# A comparison of band gap and volume per atom across crystals that contain tin

The table below lists the band gap and volume per atom of 10 crystals that contain tin, as calculated with LAK in VASP. It should be kept in mind that the mean atomic mass is determined by the formula, not by the calculations.

```
crystal,band gap (eV),volume per atom (Å³),mean atomic mass (u)
GeSnO4 (Pnc2),2.210,10.703,43
Si3SnC4 (P-43m),2.369,11.760,31
ZnSnN2 (Pna2_1),0.829,13.946,53
ZrSn2Pb3O9 (Pmm2),2.675,14.440,73
SrSnO3 (R-3),3.618,14.999,51
Rh7Sn (Fm-3m),0.000,15.194,105
In3Pd8Sn (P-6m2),0.000,18.024,110
Si5Sn (P-3m1),0.000,22.543,43
YSn3 (Cu3Au type),0.000,27.093,111
SiSn (Pmma),0.000,28.106,73
```

Within this set, the largest volume per atom belongs to SiSn (28.106 Å³), while the smallest volume per atom is found for GeSnO4 (10.703 Å³). The band gap and the volume per atom move in opposite directions in most cases, though not in every pair of crystals. SrSnO3 departs from this trend. Its band gap is larger than that of GeSnO4 (3.618 eV against 2.210 eV), yet its volume per atom is larger (14.999 Å³ against 10.703 Å³).